Crystals that contain arsenic compared by net spin moment per atom, formation energy, band gap on the k-point mesh and volume per atom

Below are 17 crystals that contain arsenic with their net spin moment per atom, formation energy, band gap on the k-point mesh and volume per atom, as calculated using VASP with PBE+U. Zero stands for any gap under 0.1 eV.

```
crystal	structure	net moment per atom (μB)	formation energy (eV/atom)	gap on the k-point mesh (eV)	volume per atom (Å³)
Na3Gd3GaAs4	P6_3mc	2.06	-0.73	0.0	24.9
Cs2MnAs2O7	Cc	0.00	-2.00	2.3	22.7
Ca2Li5Eu2As5	Cmcm	1.00	-0.85	0.0	22.0
EuAu4As4P2	C2/c	0.65	-0.19	0.0	21.9
Rb2NiAs2O7	P2_12_12	0.17	-1.84	3.0	18.2
Ba2FeAs2O8	C2/m	0.00	-2.39	3.1	18.2
MnAs2F12	I-42d	0.33	-2.56	3.9	15.3
Cr3AsF12	Im-3m	0.19	-2.84	2.1	15.3
NaCoAs3O9	Cc	0.21	-1.67	1.7	15.2
FeAs2F12	I-42d	0.27	-2.47	3.0	14.9
GdNi5As3	Cmcm	0.00	-0.53	0.0	14.7
Co3As4O14	P-1	0.14	-1.51	0.8	12.7
VCo2AsO7	Cm	0.00	-1.79	2.2	12.4
Ni2AsP2O10	P2_1/m	0.00	-1.96	0.1	12.2
V3As2O8	P-1	0.00	-1.93	0.7	12.1
CoCuAsO4	Cmcm	0.00	-1.33	0.0	11.5
Li2Fe3AsO8	R-3m	0.36	-1.88	1.2	10.8
```

As a general tendency, a larger band gap on the k-point mesh goes with a lower formation energy in this table. Against the tendency, NaCoAs3O9 shows a larger band gap on the k-point mesh than Ni2AsP2O10 (1.7 eV vs. 0.1 eV), while its formation energy is higher (-1.67 eV/atom vs. -1.96 eV/atom).

Likewise, Rb2NiAs2O7 shows a larger band gap on the k-point mesh than Cr3AsF12 (3.0 eV vs. 2.1 eV), while its formation energy is higher (-1.84 eV/atom vs. -2.84 eV/atom). Mean formation energy: -2.62 eV/atom for the 3 crystals that contain fluorine, -1.47 eV/atom for all others.